## Calculated values: density of states near the Fermi level and defect formation energy of point defects in crystals that contain antimony

Here are density of states near the Fermi level and defect formation energy of 17 point defects in crystals that contain antimony. Every number comes from an r2SCAN calculation in VASP.

| crystal | crystal structure | defect | DOS within 0.4 eV of the Fermi level (states/eV per atom) | defect formation energy (eV) |
|---|---|---|---|---|
| Zr2Sb | I4/mmm | Zr vacancy (8-fold site), cell of 29 atoms | 0.701 | 1.24 |
| AlB3Sb2P2 | Cmm2 | Al vacancy, cell of 31 atoms | 0.151 | 0.76 |
| Al3In3Sb2AsP3 | Pmm2 | In-on-Al antisite (next to 3 P and 1 Sb), cell of 48 atoms | 0.019 | 0.41 |
| La2CdNiSb4 | P-4m2 | Ni-on-Cd antisite, cell of 32 atoms | 0.553 | -0.01 |
| SbAs | R3m | C interstitial, cell of 33 atoms | 0.226 | 3.39 |
| NiSbS | P2_13 | Sb-on-S antisite, cell of 24 atoms | 0.415 | 1.19 |
| Ga4In2Sb5As | Pm | Sb vacancy (site 2 of 5), cell of 23 atoms | 0.148 | 2.97 |
| Cu3SbTe4 | I-42m | Cu-on-Sb antisite, cell of 40 atoms | 0.445 | 0.23 |
| GaInSb2 | R3m | Ga-on-In antisite (site 2 of 2), cell of 32 atoms | 0.051 | 0.00 |
| ScPd6Sb | P4/mmm | Sb-on-Sc antisite, cell of 32 atoms | 0.406 | 1.99 |
| SrCuSb | P6_3/mmc | Sb-on-Cu antisite, cell of 24 atoms | 0.154 | 1.13 |
| Ti3Sb | Pm-3n | H interstitial, cell of 33 atoms | 1.353 | -0.70 |
| PtSb2 | Pa-3 | Sb-on-Pt antisite, cell of 48 atoms | 0.182 | 1.32 |
| Ga2In2Sb3As | R3m | Ga vacancy (next to 1 As and 3 Sb), cell of 31 atoms | 0.249 | 2.75 |
| MnNiSb | half-Heusler | Sb-on-Ni antisite, cell of 24 atoms | 0.259 | 3.71 |
| Nb6BiSb | Pm-3 | Nb vacancy, cell of 31 atoms | 0.631 | 2.36 |
| Ru3Sb | Cu3Au type | Sb-on-Ru antisite, cell of 32 atoms | 1.315 | 0.43 |

The density of states near the Fermi level of the H interstitial in Ti3Sb is the highest in the set (1.353 states/eV per atom), and that of the In-on-Al antisite in Al3In3Sb2AsP3 is the lowest (0.019 states/eV per atom). Sorted by defect formation energy, the density of states near the Fermi level values are scattered without a clear pattern. Defect energies are for neutral defects, with atoms exchanged with the pure elements.